Using PBE in VASP 6.6.1, we calculated the minimum direct gap and density of 15 crystals of space group R-3, and the results are listed below.

```
crystal     minimum direct gap (eV)  density (g/cm³)
ZnPbCl6                       0.801              3.9
Ba2TaBiO6                     2.628              7.8
KTaO3                         4.580              5.6
Li16Sb2N8O                    2.413              3.0
La3AlO6                       3.994              5.8
Li8ZrO6                       5.140              3.0
La4Si3O12                     3.916              6.5
Ba2BiSbO6                     2.591              7.2
TlAsF6                        4.779              4.4
HfMoH2O6                      1.961              6.7
GaIn3O6                       1.211              6.5
AlCuC2O6                      1.519              3.7
CdPtF6                        2.044              5.9
Li2MgSi2O6                    3.795              2.7
SnPbBi2O6                     1.790              8.2
```

The table spans density values from 2.7 g/cm³ for Li2MgSi2O6 up to 8.2 g/cm³ for SnPbBi2O6. For these crystals, minimum direct gap and density do not follow each other in any clear way. Of the crystals listed, 3 contain lithium. Their mean density is 2.9 g/cm³, while the others have a mean of 6.0 g/cm³.